Mean nearest-neighbour distance, elastic constant C33 and elastic constant C44 in crystals of space group I4/mmm

Calculations with PBEsol in CP2K give the mean nearest-neighbour distance, elastic constant C33 and elastic constant C44 shown here. The set holds 9 crystals of space group I4/mmm.

```
crystal,mean nearest-neighbour distance (Å),C33 (GPa),C44 (GPa)
Cs5Sr2Bi3,3.7841,20.59,7.1
K5Sr2Bi3,3.5991,22.76,10.1
Ta2Te5,2.6378,37.05,6.2
In,3.2347,43.27,12.6
Li3Cl2F,2.1237,49.57,25.3
Bi2TeO2,2.5854,97.59,30.7
Bi2SeO2,2.5400,121.84,19.3
SnPb4Se5,3.0485,133.10,17.2
Al2Ru,2.5909,277.04,171.7
```

Compare the two ends. Al2Ru shows the highest elastic constant C44, 171.7 GPa. Ta2Te5 shows the lowest elastic constant C44, 6.2 GPa. In most cases, the elastic constant C44 is higher when the elastic constant C33 is higher. This is a tendency, not a law. Not every crystal fits. SnPb4Se5 has a higher elastic constant C33 than Li3Cl2F (133.10 GPa against 49.57 GPa), but a lower elastic constant C44 (17.2 GPa against 25.3 GPa).